## Calculated band gaps for crystals that contain titanium

Using VASP 6.6.1 and PBE0, the band gaps were calculated for 13 crystals that contain titanium. The results are tabulated below. The crystal structures used here had previously been relaxed with r2SCAN. The mean atomic mass requires no calculation beyond the chemical formula of each crystal.

```
crystal             band gap (eV)  mean atomic mass (u)
Ti2GeO6 (C2)                 6.21                    29
TiO2 (P3_221)                5.72                    27
TiO2 (C2/m)                  5.03                    27
TiO2 (Pbcn)                  4.87                    27
ZrHf2TiO8 (Pmmm)             4.49                    52
Ba3HfTi2O9 (Pmm2)            4.36                    55
Hf2TiSiO8 (Pm)               4.34                    47
SrCaTi2O6 (Amm2)             4.29                    32
ZrTiO4 (Pmmm)                4.16                    34
HfTiO4 (Pmmm)                4.14                    48
Sr2TiSnO6 (P4/mmm)           4.08                    44
Ba2TiPbO6 (P4/mmm)           2.79                    63
TiHg4GeSe8 (C2)              2.21                   111
```

Taken as a whole, the entries with a higher mean atomic mass show a smaller band gap in most cases. ZrHf2TiO8 and ZrTiO4 run counter to this tendency. ZrHf2TiO8 has the higher mean atomic mass of the two, 52 u against 34 u, but a larger band gap, 4.49 eV against 4.16 eV.